Calculated bulk modulus and shear modulus of elemental crystals

Here we look at 19 elemental crystals. For each one, the bulk modulus and shear modulus were calculated with AM05, using SIESTA.

```
crystal,structure,bulk modulus (GPa),shear modulus (GPa)
C,P6_3/mmc,450.34,528.65
C,diamond,435.81,517.03
W,bcc,336.75,162.23
Cr,bcc,299.80,141.59
Co,fcc,233.81,110.73
Si,I4_1/amd,116.05,52.46
Ge,diamond,71.28,49.88
Ge,P6_3/mmc,69.26,49.26
Si,Cmcm,81.52,47.45
Hf,fcc,113.97,46.61
Al,fcc,94.55,41.96
Ti,hcp,119.38,41.94
Ag,fcc,110.34,33.86
Sc,fcc,55.36,24.47
Sn,P6_3/mmc,40.88,23.93
Sn,diamond,40.45,22.84
Te,P3_221,30.55,20.53
Mg,fcc,37.81,17.18
Li,bcc,12.15,4.15
```

Of the crystals in the table, C (P6_3/mmc) has the highest shear modulus, at 528.65 GPa, and Li has the lowest, at 4.15 GPa. In most cases, a crystal whose shear modulus is higher also has a higher bulk modulus. Compared with Ti, Ge (diamond) has the higher shear modulus (49.88 GPa against 41.94 GPa), yet its bulk modulus of 71.28 GPa is lower than the 119.38 GPa of Ti.